Formation energies across a set of crystals that contain sulfur

In this section we turn to 13 crystals that contain sulfur, whose formation energies were calculated with RPBE+D3 using VASP and are set out in the table below. The mean atomic mass is listed alongside the calculated values, although it follows simply from the composition given by the formula.

```
crystal,structure,mean atomic mass (u),formation energy (eV/atom)
GeS2,Pa-3,46,-0.02
GaCuS2,Pmn2_1,49,-0.29
Ag3Bi2SbS6,P-3m1,88,-0.30
GeS2,P4_2/nmc,46,-0.37
GeS2,I-42d,46,-0.40
Bi2SeS2,P2/m,112,-0.41
ZnCdGeS4,Imma,54,-0.45
Zn2Cd2SiGeS8,C2/m,51,-0.51
ZnCdSiS4,Imma,48,-0.56
GaInS2,Pmn2_1,62,-0.65
Al4SeS3,P-3m1,35,-0.87
Al4SeS3,P-6m2,35,-0.87
MgZn2CdS4,Pm,49,-0.93
```

The highest formation energy in the table belongs to GeS2 (Pa-3) and the lowest to MgZn2CdS4, the two values being −0.02 eV/atom and −0.93 eV/atom. If one sets the mean atomic mass against the formation energy, no consistent pattern emerges for these crystals. Among the 3 crystals that contain selenium, the formation energy is −0.72 eV/atom on average, while the remaining crystals give a mean of −0.45 eV/atom.